# Crystals of space group Cmmm: calculated mean nearest-neighbour distance and lattice parameter c

We calculated the mean nearest-neighbour distance and lattice parameter c of 10 crystals of space group Cmmm with AM05 in Quantum ESPRESSO 7.5. The table gives the values.

```
crystal	mean nearest-neighbour distance (Å)	c (Å)
Ta2O5	1.9379	3.868
HfSnS4	2.5003	3.722
ZrSnS4	2.5099	3.722
ZrHfO4	2.0901	3.228
ZrSnO4	2.0852	3.216
HfSnO4	2.0775	3.201
HfTiO4	1.9863	3.094
TiSnO4	1.9805	3.071
GeSnO4	1.9314	3.061
HfSiO4	1.8526	2.954
```

In this set, the mean nearest-neighbour distance was largest for ZrSnS4, with 2.5099 Å, and smallest for HfSiO4, with 1.8526 Å. The mean nearest-neighbour distance and the lattice parameter c mostly rose together: crystals with a larger mean nearest-neighbour distance generally showed a larger lattice parameter c. Comparing ZrSnO4 with Ta2O5 went against the tendency: the mean nearest-neighbour distance of ZrSnO4 was larger (2.0852 Å against 1.9379 Å), yet its lattice parameter c was smaller (3.216 Å against 3.868 Å).